Crystals of space group P6/mmm compared by Fermi velocity and volume per atom

For 12 crystals of space group P6/mmm, the Fermi velocity and volume per atom given here were calculated with r2SCAN, using VASP 6.6.1.

| crystal | mean Fermi velocity (×10⁵ m/s) | volume per atom (Å³) |
|---|---|---|
| InCu2 | 11.8 | 14.88 |
| Ag2Bi | 8.8 | 22.26 |
| HfSi2 | 8.1 | 16.12 |
| CaAl2 | 7.8 | 22.88 |
| ThSi2 | 6.5 | 20.40 |
| CaZn2 | 6.3 | 21.55 |
| NbAu2 | 6.2 | 17.23 |
| BaSi2 | 5.9 | 25.00 |
| ScAl2 | 5.8 | 18.26 |
| VP2 | 5.5 | 12.88 |
| ThCu2 | 4.3 | 19.21 |
| ThNi2 | 3.1 | 18.11 |

For this set of crystals, knowing the volume per atom gives little indication of the Fermi velocity. Of all entries, the volume per atom is largest for BaSi2 and smallest for VP2, the values being 25.00 Å³ and 12.88 Å³ respectively.